Films that contain indium, with calculated minimum direct gap and electron affinity

This table gives the minimum direct gap and electron affinity of 14 films that contain indium. The values come from PBE calculations run in the unnamed code.

```
crystal           crystal structure                     film  minimum direct gap (eV)  electron affinity (eV)
Al3InSb2P2(010)                  Cm                    4.2 Å                    1.812                    3.66
In4As2PN(010)                    Cm                    4.1 Å                    1.661                    3.76
GaInO3(0001)                    R-3                   19.1 Å                    1.552                    4.58
In2AsP(11-20)                   R3m                    8.6 Å                    0.997                    4.07
Ga2InAs2P(11-20)               P3m1                   10.3 Å                    0.942                    4.05
Ga2InAs3(100)                  Imm2                    6.1 Å                    0.901                    4.52
In4CdAs4S(11-20)                R3m                    6.5 Å                    0.862                    4.28
AlInSbAs(11-20)                P3m1                   10.8 Å                    0.821                    4.13
GaIn3N4(010)                     Cm                    7.0 Å                    0.730                    4.74
InSb(110)                         –  12 Å, Sb at the surface                    0.508                    4.02
Y2ScInN4(100)                I4/mmm                    4.8 Å                    0.449                    2.83
InN(11-20)                 wurtzite                   10.7 Å                    0.428                    4.97
GaInBAs3(11-20)                P3m1                    5.9 Å                    0.344                    4.60
Cs6InAs3(010)                P2_1/m                    6.5 Å                    0.284                    1.60
```

The electron affinity varies without a clear pattern when the crystals are compared by minimum direct gap. The electron affinity ranges from 1.60 eV for Cs6InAs3(010) to 4.97 eV for InN(11-20).